The table below lists the minimum direct gap and electron affinity of 9 films that contain oxygen, all calculated with LDA in Quantum ESPRESSO. The atomic positions and cell shapes come from an earlier relaxation with r2SCAN, a different method from the one used for the values themselves.

```
crystal       crystal structure    film  minimum direct gap (eV)  electron affinity (eV)
SiGeO4(001)             P-42_1m  11.2 Å                    1.050                   5.623
SnO2(001)                 Fd-3m   8.9 Å                    1.117                   5.548
SnSiO4(010)            P2_12_12   4.9 Å                    2.935                   5.422
MgZn2O3(010)               Imm2  19.4 Å                    1.581                   4.933
TaAlO4(001)                P2/c   7.3 Å                    2.925                   4.012
MgO(10-10)             wurtzite  14.3 Å                    3.058                   2.831
Y2O3(0001)                P-3m1  17.4 Å                    4.136                   2.531
LaSO(110)                  Cmce  10.7 Å                    1.871                   2.165
CaSO4(001)                 Cmcm  14.0 Å                    6.148                   1.863
```

As a rule of thumb, the electron affinity runs against the minimum direct gap here. A crystal whose minimum direct gap is larger mostly has an electron affinity that is smaller. One exception is SnSiO4(010). Its minimum direct gap of 2.935 eV is larger than the 1.871 eV of LaSO(110), but its electron affinity, at 5.422 eV, is larger than that of LaSO(110), at 2.165 eV. The largest minimum direct gap belongs to CaSO4(001) (6.148 eV), while SiGeO4(001) has the smallest (1.050 eV).